# Table of density and mean nearest-neighbour distance for crystals that contain calcium

For 9 crystals that contain calcium, the table gives the density and mean nearest-neighbour distance as we calculate them with PBE, using Quantum ESPRESSO. The mean atomic mass does not come from the calculations: it follows from the formula. Whether all of these crystals can be made lies outside what such calculations show, and some are known only on paper.

\begin{tabular}{lrrr}
\hline
crystal & mean atomic mass (u) & density (g/cm³) & mean nearest-neighbour distance (Å) \\
\hline
Ca2TiSiO6 (P4/mmm) & 25 & 4.0 & 1.9824 \\
CaPt3PbO8 (R3m) & 74 & 8.6 & 2.0994 \\
CaIrSO2 (P4/mmm) & 59 & 6.3 & 2.2326 \\
Ca2HN (P-3m1) & 24 & 2.4 & 2.4739 \\
CaGa5 (F-43m) & 65 & 5.2 & 2.9471 \\
Ca3SbAs (Pm-3m) & 63 & 3.2 & 2.9715 \\
Ca2PI (R-3m) & 60 & 3.3 & 2.9939 \\
Ca2LiAl (Heusler) & 29 & 1.7 & 3.2906 \\
CaLi3 (Cu3Au type) & 15 & 0.9 & 3.3696 \\
\hline
\end{tabular}

As a tendency, the table pairs a higher density with a smaller mean nearest-neighbour distance. CaIrSO2 and Ca2TiSiO6 go against this tendency: CaIrSO2 has the higher density (6.3 g/cm³ against 4.0 g/cm³), yet its mean nearest-neighbour distance is larger, 2.2326 Å against 1.9824 Å. Likewise, Ca2PI shows the higher density (3.3 g/cm³, compared with 2.4 g/cm³ for Ca2HN), while its mean nearest-neighbour distance is larger: 2.9939 Å against 2.4739 Å for Ca2HN. CaLi3 has the largest mean nearest-neighbour distance in the table, 3.3696 Å, and Ca2TiSiO6 has the smallest mean nearest-neighbour distance, 1.9824 Å.